The table lists 12 crystals that contain nickel with their formation energy, volume per atom and density. Every value comes from my PET-OMat-S calculations in UPET 0.3.1.

```
crystal              formation energy (eV/atom)  volume per atom (Å³)  density (g/cm³)
Zr2ZnInNi (Cmmm)                         -0.416                  18.4            7.593
Ni2PtRu3 (Pmma)                           0.156                  13.2           12.935
LaYNi2C4 (Pmm2)                          -0.337                  13.1            6.226
Co2Ni3Ru3 (P-4m2)                         0.131                  12.0           10.351
LuY3Ni4Sb4 (P-43m)                       -0.898                  21.1            7.614
CaNiGeH (P4/nmm)                         -0.521                  15.4            4.660
Ni2SbAs (P-6m2)                          -0.243                  16.0            8.125
MgNi2AgGe2 (Pmn2_1)                      -0.219                  15.3            7.128
Fe2Ni3Pd2Ru (Pmm2)                        0.050                  12.7            9.848
CoNi2Cu6Pt3 (Pmm2)                       -0.054                  12.6           12.508
NiAuPdGe (P3m1)                           0.028                  15.4           11.695
MnFeNi (Fmm2)                             0.025                  11.3            8.293
```

Ni2PtRu3 comes out on top in density at 12.935 g/cm³, while CaNiGeH sits at the bottom with 4.660 g/cm³. I see a general trend: a higher density usually comes with a higher formation energy.

I'd point out LuY3Ni4Sb4 and LaYNi2C4 as a counterexample. LuY3Ni4Sb4 has a density of 7.614 g/cm³ and LaYNi2C4 one of 6.226 g/cm³, while their formation energies are -0.898 eV/atom and -0.337 eV/atom, so the formation energy of LuY3Ni4Sb4 is lower. CoNi2Cu6Pt3 and Fe2Ni3Pd2Ru likewise do not fit. Although the density of CoNi2Cu6Pt3 is higher (12.508 g/cm³ versus 9.848 g/cm³), CoNi2Cu6Pt3 has a formation energy of -0.054 eV/atom, which is lower than the 0.050 eV/atom I got for Fe2Ni3Pd2Ru. Split by whether they contain ruthenium, the crystals give mean densities of 11.045 g/cm³ (those 3) and 8.205 g/cm³ (the rest).